Crystals of two elements and their calculated Fermi velocity and density

All Fermi velocity and density values for the 11 crystals of two elements below were calculated in VASP 6.6.1 at the MS-B86bl level.

| crystal | structure | mean Fermi velocity (×10⁵ m/s) | density (g/cm³) |
|---|---|---|---|
| TiIr3 | Cu3Au type | 4.8 | 18.4 |
| TaC | rock salt | 10.0 | 14.5 |
| TaFe3 | Cu3Au type | 3.7 | 11.9 |
| Fe3Pt | Cu3Au type | 3.1 | 11.7 |
| PbSe | CsCl type | 4.6 | 8.9 |
| NbFe3 | Cu3Au type | 3.8 | 8.9 |
| VMn3 | Cu3Au type | 3.6 | 8.0 |
| NbB | Cmcm | 6.0 | 7.6 |
| AlFe3 | Fm-3m | 2.6 | 6.8 |
| GaP | WC type | 11.0 | 4.8 |
| TiB | Cmcm | 4.1 | 4.6 |

Within this set, knowing the density of a crystal says little about its Fermi velocity. A mean Fermi velocity of 3.3 ×10⁵ m/s is found for the 4 crystals that contain iron, against 6.3 ×10⁵ m/s for all other entries.